**Work function and density of states near the Fermi level, calculated for films with (110) faces**

Calculated with r2SCAN in VASP, the work function and density of states near the Fermi level of 7 films with (110) faces are listed here. Structures come from an earlier relaxation with PBEsol.

| crystal | crystal structure | film | work function (eV) | DOS within 0.2 eV of the Fermi level (states/eV per atom) |
|---|---|---|---|---|
| Ti2Al3Co(110) | P4mm | 4.1 Å | 4.042 | 1.04 |
| AlIr(110) | – | 11 Å, Al at the surface | 5.161 | 0.30 |
| AlCo(110) | CsCl type | 8.0 Å | 4.917 | 0.60 |
| RaBa2(110) | – | 11 Å, Ba at the surface | 2.378 | 1.04 |
| Ni(110) | fcc | 6.1 Å | 4.457 | 1.43 |
| RuO2(110) | Pa-3 | 6.8 Å | 4.969 | 0.58 |
| WMoN(110) | I4_1md | 4.5 Å | 4.175 | 0.90 |

Crystals with a larger work function mostly have a lower density of states near the Fermi level. Ni(110) and Ti2Al3Co(110) go against this tendency. The work function of Ni(110) is 4.457 eV and that of Ti2Al3Co(110) is 4.042 eV, but the density of states near the Fermi level of Ni(110), 1.43 states/eV per atom, is higher than that of Ti2Al3Co(110), 1.04 states/eV per atom.